The table lists 12 sheets that contain sulfur with their ionisation energy and electron affinity, calculated with LAK in VASP. The calculations used structures previously relaxed with PBEsol.

```
crystal	ionisation energy (eV)	electron affinity (eV)
HfSn3S8	7.25	5.596
HfSnS4	7.03	6.029
Sc2SeS2	6.90	5.000
Al6Se5S	6.28	3.616
HgSbSeS2	6.14	4.567
W3MoS8	5.98	3.934
SnPHS3	5.97	3.491
Sb2S3	5.47	3.836
GeS	4.66	2.934
Pb4SO3	4.30	2.494
AlFeP2S6	4.27	3.688
Pb4S3O	3.95	2.895
```

Where the ionisation energy is higher, the electron affinity is mostly larger too. An exception is Al6Se5S: its ionisation energy is higher than that of W3MoS8 (6.28 eV against 5.98 eV), yet its electron affinity is smaller (3.616 eV against 3.934 eV). The ionisation energy of HfSn3S8, 7.25 eV, is the highest ionisation energy in the table. At the other end stands Pb4S3O with 3.95 eV. Split by whether they contain tin, the crystals give mean ionisation energies of 6.75 eV (3 crystals) and 5.33 eV (the rest).